The table holds calculated band gaps for 10 crystals of space group P3m1 that contain sulfur. The method was WC, and the program was Elk. The crystal structures were relaxed beforehand with PBEsol. Unlike the other values, the mean atomic mass follows directly from the formula.

| crystal | mean atomic mass (u) | band gap (eV) |
|---|---|---|
| MgZn2S3 | 41.87 | 2.2 |
| MgZnCdS3 | 49.71 | 1.6 |
| Zn2Be2Te2SeS | 64.38 | 1.0 |
| Zn2HgS3 | 71.25 | 0.6 |
| Ge3TeSeS | 76.09 | 0.3 |
| ZnHgS2 | 82.52 | 0.3 |
| CdHgS2 | 94.28 | 0.1 |
| CdHgSeS | 106.01 | 0.0 |
| HgPbSeS | 129.71 | 0.4 |
| Pb2SeS | 131.36 | 0.0 |

- As a rule, the mean atomic mass is lower in the crystals whose band gap is larger. The rule is not strict.
- The trend has exceptions. One is HgPbSeS. Its band gap is 0.4 eV, above the 0.1 eV of CdHgS2. But its mean atomic mass, 129.71 u, is higher than the 94.28 u of CdHgS2.
- The mean band gap is 1.1 eV for the 5 crystals that contain zinc. For the others it is 0.2 eV.